Crystals of space group Imma: longitudinal speed of sound and maximum zone-centre phonon frequency without LO shift

This table holds calculated longitudinal speed of sound and maximum zone-centre phonon frequency without LO shift for 9 crystals of space group Imma. The method is PET-MAD-S 1.6, the program UPET. Unlike the other columns, the mean atomic mass comes from the formula alone.

```
crystal  longitudinal speed of sound (km/s)  mean atomic mass (u)  max. phonon at Γ, no LO shift (cm⁻¹)
PtSnSe4                                3.25                 104.9                                 217.2
PtSnTe4                                2.58                 137.4                                 171.4
ZrSnSe4                                3.48                  87.6                                 251.6
ZrAlAg                                 5.36                  75.4                                 380.0
MoGeS4                                 4.93                  49.5                                 395.1
PtSnS4                                 3.98                  73.7                                 332.7
NbMo                                   4.99                  94.4                                 210.7
HfSnS4                                 4.02                  70.9                                 333.7
Hf2SnN4                                5.80                  76.0                                 821.8
```

Maximum zone-centre phonon frequency without LO shift and longitudinal speed of sound tend to rise together, with a higher maximum zone-centre phonon frequency without LO shift mostly paired with a higher longitudinal speed of sound. Against this tendency, PtSnS4 has a higher maximum zone-centre phonon frequency without LO shift than NbMo (332.7 cm⁻¹ against 210.7 cm⁻¹) and yet a lower longitudinal speed of sound (3.98 km/s against 4.99 km/s).